Calculated minimum direct gap and ionisation energy of films that contain nitrogen

This table holds calculated minimum direct gap and ionisation energy for 14 films that contain nitrogen, obtained with PBE0@PBE in GPAW. Structural relaxation had been done separately, with PBE.

| crystal | crystal structure | film | minimum direct gap (eV) | ionisation energy (eV) |
|---|---|---|---|---|
| SrMg2N2(11-20) | P-3m1 | 3.6 Å | 2.12 | 4.247 |
| HfAlN2F(11-20) | P-6m2 | 10.0 Å | 2.34 | 5.404 |
| YAl2InN4(11-20) | P3m1 | 6.8 Å | 3.22 | 5.646 |
| Al2GaB3P3N3(10-10) | P31m | 14.3 Å | 2.80 | 5.707 |
| Ta3N5(001) | Cmcm | 20.7 Å | 3.24 | 5.833 |
| AlBN2(11-20) | P3m1 | 8.6 Å | 4.63 | 6.392 |
| AlGa2P2N(010) | Cm | 7.3 Å | 3.30 | 6.413 |
| Al5GaN6(10-10) | P31m | 4.7 Å | 3.84 | 6.659 |
| ZnSiN2(11-20) | R3m | 7.7 Å | 3.21 | 6.891 |
| AlN(10-10) | wurtzite | 5.4 Å | 4.56 | 6.954 |
| AlGa5N6(10-10) | P31m | 9.6 Å | 3.87 | 7.154 |
| AlB2N3(100) | I-4m2 | 5.4 Å | 5.03 | 7.177 |
| Si2N2O(010) | Cmc2_1 | 8.3 Å | 5.24 | 7.874 |
| AlNO4(100) | I-4 | 4.6 Å | 5.94 | 9.413 |

Crystals with a higher ionisation energy mostly had a larger minimum direct gap as well. A counterexample was ZnSiN2(11-20) compared with AlBN2(11-20). Its ionisation energy of 6.891 eV exceeded the 6.392 eV of AlBN2(11-20), but its minimum direct gap of 3.21 eV was smaller than the 4.63 eV of AlBN2(11-20). For minimum direct gap, the extremes were AlNO4(100) at 5.94 eV and SrMg2N2(11-20) at 2.12 eV.